Crystals of space group Pmm2 that contain aluminium and their calculated density, band gap and volume per atom

Listed below are the density, band gap and volume per atom of 13 crystals of space group Pmm2 that contain aluminium, as calculated in the unnamed plane-wave code with PBE. The mean atomic mass requires no calculation. It is obtained from the formula of each crystal.

```
crystal   density (g/cm³)  band gap (eV)  mean atomic mass (u)  volume per atom (Å³)
Al3InSb4              4.5            0.7                 85.35                 31.57
Al5As                 3.0            0.0                 34.97                 19.34
Al3S4I                2.2            0.6                 42.01                 31.47
ZrAl3B3N              4.2            0.0                 27.33                 10.84
AlBSb3P2              4.9            0.0                 66.43                 22.57
Al3Si2N3              2.9            0.0                 22.39                 12.61
Al3InAs4              4.1            1.1                 61.93                 24.81
Al3BP4                2.4            1.0                 26.96                 18.37
Al2O3                 3.4            3.7                 20.39                  9.83
AlGa5As6              4.8            0.4                 68.76                 23.67
Al5GaAs6              3.8            1.4                 54.51                 23.53
AlInSbN2              3.1            0.0                 58.32                 31.56
TiAl3                 3.3            0.0                 32.20                 16.28
```

The band gap does not appear to follow the volume per atom in any consistent way across this set of crystals.

Measured band gaps are usually larger than those calculated with PBE. PBE usually gives volumes slightly larger than measured ones, and therefore densities that are slightly too low.